## The mean nearest-neighbour distance, density and band gap of crystals that contain oxygen from calculation

This table holds calculated mean nearest-neighbour distance, density and band gap for 18 crystals that contain oxygen. The calculations used r2SCAN and were run in VASP 6.6.1. The mean atomic mass column is derived from the formulas, not from the calculations.

| crystal | mean nearest-neighbour distance (Å) | density (g/cm³) | band gap (eV) | mean atomic mass (u) |
|---|---|---|---|---|
| WMoS3O (Imm2) | 2.18 | 6.50 | 0.00 | 65 |
| Li2MoGeO6 (R-3) | 1.90 | 4.88 | 2.70 | 28 |
| Ag6AsPO8 (P23) | 1.90 | 6.50 | 0.26 | 55 |
| CeO (rock salt) | 2.48 | 8.48 | 0.00 | 78 |
| CdCu4O5 (I-4m2) | 1.97 | 6.15 | 0.00 | 45 |
| LaYAl2O6 (Pmma) | 1.98 | 5.97 | 4.49 | 38 |
| HfTiO4 (P4/mmm) | 2.12 | 8.06 | 1.73 | 48 |
| CdTiO3 (Pna2_1) | 1.99 | 6.24 | 2.73 | 42 |
| KLaMgWO6 (F-43m) | 2.10 | 6.50 | 3.04 | 48 |
| Tl2CdSe2O6 (R-3m) | 1.98 | 6.86 | 3.45 | 70 |
| MgTiO3 (P4mm) | 1.88 | 3.22 | 3.42 | 24 |
| HfTi3O8 (Cm) | 1.94 | 5.16 | 2.68 | 38 |
| Sr2ZrTaO6 (I4/m) | 2.15 | 6.66 | 0.00 | 54 |
| ZnO (CsCl type) | 2.30 | 7.25 | 0.00 | 41 |
| KHfTiBiO6 (F-43m) | 2.13 | 7.44 | 1.65 | 57 |
| Na2SO4 (Fddd) | 1.72 | 2.73 | 6.02 | 20 |
| Ir3RuO8 (Immm) | 1.96 | 10.44 | 0.00 | 67 |
| HfSiO4 (Ima2) | 1.72 | 3.01 | 5.10 | 45 |

The band gap hardly differs between Tl2CdSe2O6 (3.45 eV) and MgTiO3 (3.42 eV), while the density does: 6.86 g/cm³ against 3.22 g/cm³. Crystals with a larger band gap mostly have a lower density. Tl2CdSe2O6 does not follow this: its band gap is larger than that of CdCu4O5 (3.45 eV against 0.00 eV), yet its density is higher (6.86 g/cm³ against 6.15 g/cm³).